**Density and volume per atom for a set of crystals of space group I4/mcm**

We calculate the density and volume per atom of 11 crystals of space group I4/mcm. We use rev-vdW-DF2 and run the calculations in CP2K 2026.2. The table below shows the results. No calculation gives the mean atomic mass. We take it from the formula.

| crystal | density (g/cm³) | volume per atom (Å³) | mean atomic mass (u) |
|---|---|---|---|
| InSe | 5.70 | 28.223 | 96.9 |
| TlS | 7.36 | 26.671 | 118.2 |
| AlTlSe2 | 6.07 | 26.643 | 97.3 |
| In2Ag | 7.42 | 25.183 | 112.5 |
| WSb2 | 10.80 | 21.911 | 142.5 |
| WAs2 | 10.76 | 17.169 | 111.2 |
| WP2 | 9.24 | 14.726 | 81.9 |
| TaV4Si3 | 7.09 | 13.730 | 58.6 |
| NbV4Si3 | 5.77 | 13.694 | 47.6 |
| TiV4Si3 | 5.23 | 13.325 | 42.0 |
| SiO2 | 2.61 | 12.740 | 20.0 |

The volume per atom ranges from 12.740 Å³ for SiO2 to 28.223 Å³ for InSe. As a rule, a higher mean atomic mass comes with a larger volume per atom. The rule is a tendency, not a law.

An exception is WSb2 against InSe. Its mean atomic mass is higher (142.5 u against 96.9 u), yet its volume per atom is smaller (21.911 Å³ against 28.223 Å³). Group the crystals. Those that contain silicon (4 of them) average 13.372 Å³ in volume per atom. The remaining ones average 22.932 Å³. Go down the group in the series WP2 14.726 Å³, WAs2 17.169 Å³, WSb2 21.911 Å³. The volume per atom goes up step by step. In2Ag and WAs2 match closely in mean atomic mass, at 112.5 u and 111.2 u. In volume per atom they differ clearly, with 25.183 Å³ and 17.169 Å³.